The mean nearest-neighbour distance and elastic constant C33 listed here for 7 crystals of space group R3m are calculated values. We obtained them with PBE+D3(BJ) in VASP.

| crystal | mean nearest-neighbour distance (Å) | C33 (GPa) |
|---|---|---|
| Mg2PI | 2.53 | 36.6 |
| InBiTeSe2 | 2.85 | 40.2 |
| BiPTe2Se | 2.87 | 52.1 |
| WS2 | 2.41 | 60.4 |
| As2Te2Se | 2.78 | 61.2 |
| CdSiN2 | 1.83 | 362.7 |
| MgSiN2 | 1.78 | 367.9 |

As a rule, the mean nearest-neighbour distance is smaller where the elastic constant C33 is higher. This is a tendency, not a strict law. BiPTe2Se and Mg2PI go against this tendency. BiPTe2Se has the higher elastic constant C33 of the two (52.1 GPa against 36.6 GPa), yet its mean nearest-neighbour distance (2.87 Å) is larger than that of Mg2PI (2.53 Å).